The maximum atomic spin moment and maximum gap near the Fermi level given below for 8 barium-doped crystals were obtained from PBE calculations performed with VASP 6.6.1.

\begin{tabular}{lrrrr}
\hline
crystal & crystal structure & defect & max. spin moment of an atom (μB) & max. gap near the Fermi level (eV) \\
\hline
La2O3 & P-3m1 & Ba-doped, cell of 30 atoms & 0.1 & 3.91 \\
KNaTiF6 & F-43m & Ba-doped, cell of 36 atoms & 0.2 & 4.83 \\
K2TiF6 & P-3m1 & Ba-doped, cell of 27 atoms & 0.3 & 4.82 \\
CaMnF4 & I4/mcm & Ba-doped, cell of 24 atoms & 4.6 & 2.21 \\
Cs3La3Si2I4 & Cc & Ba-doped, cell of 24 atoms & 0.1 & 0.54 \\
LaNbO4 & I4\_1/a & Ba-doped, cell of 24 atoms & 0.1 & 4.12 \\
NaLiC2 & C2 & Ba-doped, cell of 24 atoms & 0.1 & 2.85 \\
LaYScAlO6 & R3 & Ba-doped, cell of 40 atoms & 0.1 & 4.46 \\
\hline
\end{tabular}

The data do not reveal any clear connection between the maximum gap near the Fermi level and the maximum atomic spin moment.